This table contains calculated electron affinity and ionisation energy for 12 sheets that contain zirconium. Method: HSE06. Program: VASP 6.6.1. All structures had been relaxed with PBE before these calculations.

```json
[
  {"crystal": "ZrTiPtS6", "electron affinity (eV)": 4.95, "ionisation energy (eV)": 6.64},
  {"crystal": "Zr3SnS8", "electron affinity (eV)": 6.30, "ionisation energy (eV)": 7.19},
  {"crystal": "ZrSe2", "electron affinity (eV)": 4.94, "ionisation energy (eV)": 6.14},
  {"crystal": "ZrSn3S8", "electron affinity (eV)": 5.66, "ionisation energy (eV)": 7.30},
  {"crystal": "ZrSn3Se8", "electron affinity (eV)": 5.74, "ionisation energy (eV)": 6.63},
  {"crystal": "ZrPtSe4", "electron affinity (eV)": 4.80, "ionisation energy (eV)": 5.59},
  {"crystal": "ZrTi3S8", "electron affinity (eV)": 5.46, "ionisation energy (eV)": 6.44},
  {"crystal": "ZrHfTiSe6", "electron affinity (eV)": 4.98, "ionisation energy (eV)": 5.87},
  {"crystal": "ZrHfSnSe6", "electron affinity (eV)": 5.61, "ionisation energy (eV)": 6.38},
  {"crystal": "Zr2TeSe3", "electron affinity (eV)": 5.20, "ionisation energy (eV)": 6.08},
  {"crystal": "ZrHfTe2Se2", "electron affinity (eV)": 4.78, "ionisation energy (eV)": 5.07},
  {"crystal": "ZrTiSnS6", "electron affinity (eV)": 5.73, "ionisation energy (eV)": 7.03}
]
```

Of all entries, ZrSn3S8 has the highest ionisation energy, 7.30 eV, and ZrHfTe2Se2 the lowest ionisation energy, 5.07 eV. A higher ionisation energy mostly goes with a larger electron affinity in this set. An exception is ZrTiPtS6: its ionisation energy is higher than that of ZrHfSnSe6 (6.64 eV against 6.38 eV), but its electron affinity is smaller (4.95 eV against 5.61 eV). A further exception is ZrSe2: its ionisation energy is higher than that of ZrHfTiSe6 (6.14 eV against 5.87 eV), yet its electron affinity is smaller (4.94 eV against 4.98 eV). For the 5 entries that contain sulfur, the mean ionisation energy is 6.92 eV, compared with 5.97 eV for all other entries.